How films with (110) faces that contain germanium compare: work function, mean nearest-neighbour distance and density of states near the Fermi level

The table lists 6 films with (110) faces that contain germanium. For each one it gives the work function, mean nearest-neighbour distance and density of states near the Fermi level. All values were calculated with PBE in GPAW.

```
crystal           crystal structure                     film  work function (eV)  mean nearest-neighbour distance (Å)  DOS within 0.2 eV of the Fermi level (states/eV per atom)
LiMgAgGe(110)                     –   9 Å, Mg at the surface                3.68                                 2.73                                                        0.2
LiInAgGe(110)                     –   9 Å, In at the surface                3.67                                 2.85                                                        0.3
Ge5Pb(110)                     C2/m                    8.0 Å                4.32                                 2.59                                                        0.3
WMoSi2Ge2(110)                 C2/m                    9.1 Å                4.88                                 2.59                                                        0.5
Pt2W5Si5Ge3(110)                  –  12 Å, Pt at the surface                4.95                                 2.61                                                        0.5
VW2Si2Ge(110)                     –    9 Å, V at the surface                4.85                                 2.57                                                        0.8
```

Sort the crystals by density of states near the Fermi level, and the mean nearest-neighbour distance mostly falls as you go. Pt2W5Si5Ge3(110) and Ge5Pb(110) go against the trend. The density of states near the Fermi level is 0.5 states/eV per atom for Pt2W5Si5Ge3(110) and 0.3 states/eV per atom for Ge5Pb(110). But the mean nearest-neighbour distance is 2.61 Å for Pt2W5Si5Ge3(110) and 2.59 Å for Ge5Pb(110), so it is larger for Pt2W5Si5Ge3(110).